The volume per atom, Debye temperature and longitudinal speed of sound given here for 11 crystals of space group Pm-3m were obtained by calculation, with PBE as the method and VASP as the code.

| crystal | volume per atom (Å³) | elastic Debye temperature (K) | longitudinal speed of sound (km/s) |
|---|---|---|---|
| Cd3PbSe4 | 25.27 | 217.13 | 3.56 |
| Mg3CdO4 | 10.95 | 627.90 | 7.35 |
| Pb4Te3S | 33.47 | 183.98 | 3.10 |
| La3InB | 30.39 | 210.07 | 3.58 |
| Pb4TeS3 | 29.33 | 205.92 | 3.36 |
| Na4Cl3F | 21.03 | 326.66 | 4.71 |
| Te | 32.80 | 141.51 | 3.20 |
| SrPb3Se4 | 30.29 | 202.69 | 3.38 |
| Ba4SeO3 | 26.38 | 264.27 | 4.16 |
| La3PbC | 28.81 | 251.64 | 3.94 |
| Cd4Se3S | 22.97 | 248.39 | 3.98 |

For most pairs of crystals in the table, the one whose volume per atom is larger has the lower Debye temperature. The comparison between Ba4SeO3 and Cd4Se3S departs from this pattern, since Ba4SeO3 has the larger volume per atom, 26.38 Å³ against 22.97 Å³, while its Debye temperature is higher, 264.27 K against 248.39 K.

Looking at the volume per atom column, Pb4Te3S stands at the top with 33.47 Å³, whereas Mg3CdO4, at 10.95 Å³, has the smallest volume per atom of the table. Averaged over the 3 crystals that contain cadmium, the volume per atom is 19.73 Å³. For the rest of the table the mean is 29.06 Å³.